Using the unnamed code and r2SCAN, we calculated the lattice parameter a, Fermi velocity and maximum atomic spin moment of 7 crystals with the rock-salt structure, and the table that follows lists them for each crystal.

| crystal | a (Å) | mean Fermi velocity (×10⁵ m/s) | max. spin moment of an atom (μB) |
|---|---|---|---|
| CoH | 3.6850 | 4.07 | 1.478 |
| FeO | 4.2644 | 3.40 | 3.515 |
| NiCl | 4.9484 | 3.03 | 0.932 |
| CrN | 4.1834 | 2.63 | 2.487 |
| NdS | 5.7769 | 2.40 | 3.313 |
| NdSe | 6.0159 | 1.85 | 3.380 |
| NdTe | 6.4329 | 1.44 | 3.456 |

There is a general tendency in the table for the lattice parameter a to decrease as the Fermi velocity increases. You can see an exception in FeO and CrN: FeO has the higher Fermi velocity of the two, 3.40 ×10⁵ m/s compared with 2.63 ×10⁵ m/s, and still its lattice parameter a (4.2644 Å) is larger than that of CrN (4.1834 Å). In NdS 2.40 ×10⁵ m/s, NdSe 1.85 ×10⁵ m/s, NdTe 1.44 ×10⁵ m/s, where only one element changes down a group of the periodic table, each step brings a lower Fermi velocity.